Computed maximum shift of a host atom and outward shift of the neighbours for point defects in crystals that contain carbon

Each row is one of 18 point defects in crystals that contain carbon, and the columns give its maximum shift of a host atom and outward shift of the neighbours as calculated with PET-OMat-S using UPET.

```
crystal	crystal structure	defect	max. shift of a host atom (Å)	mean outward shift of neighbours (Å)
Si6GeC3	Cm	Si vacancy (site 5 of 6), cell of 29 atoms	0.403	0.104
Ta2Nb3WC3N3	P31m	Ta vacancy, cell of 35 atoms	0.119	0.083
ZrHf3C3N	Pmmm	C vacancy (next to 4 Hf and 2 Zr), cell of 31 atoms	0.090	0.081
HfTi2CN2	Imm2	N vacancy (site 1 of 2), cell of 29 atoms	0.088	0.072
Si4SnC5	I-4m2	C vacancy (site 1 of 3), cell of 49 atoms	0.078	0.072
Ti2Ta2NbVC6	Amm2	C vacancy (site 3 of 6), cell of 23 atoms	0.084	0.066
TiVCN	P4/mmm	N-on-C antisite, cell of 32 atoms	0.112	0.061
SiC	P6_3mc	C vacancy (site 1 of 2), cell of 31 atoms	0.064	0.059
CrMoC2	P-3m1	Mo-on-Cr antisite, cell of 36 atoms	0.055	0.055
Si3Ge4C	P3m1	Ge-on-Si antisite (site 3 of 3), cell of 32 atoms	0.036	0.036
TaNb4CN4	P3m1	N vacancy (site 4 of 4), cell of 39 atoms	0.020	0.017
Zr2HfCN2	P3m1	Hf-on-Zr antisite (next to 3 C and 3 N), cell of 24 atoms	0.033	-0.024
TiCrC2	R-3m	Cr-on-Ti antisite, cell of 28 atoms	0.149	-0.045
CrAlMoC	P6_3mc	Cr vacancy, cell of 31 atoms	0.059	-0.049
TaMo2Si2C5	P3m1	C vacancy (site 4 of 5), cell of 39 atoms	0.375	-0.145
SiC4	R-3m	C-on-Si antisite, cell of 70 atoms	0.200	-0.191
Si3GeSnC3	P3m1	C vacancy (next to 1 Si), cell of 31 atoms	0.223	-0.223
Ta4GeC3	P-43m	Ge vacancy, cell of 63 atoms	0.301	-0.301
```

In this table, maximum shift of a host atom and outward shift of the neighbours show no clear relation. Averaged over the 4 crystals that contain germanium, the maximum shift of a host atom is 0.241 Å. The remaining crystals average 0.109 Å.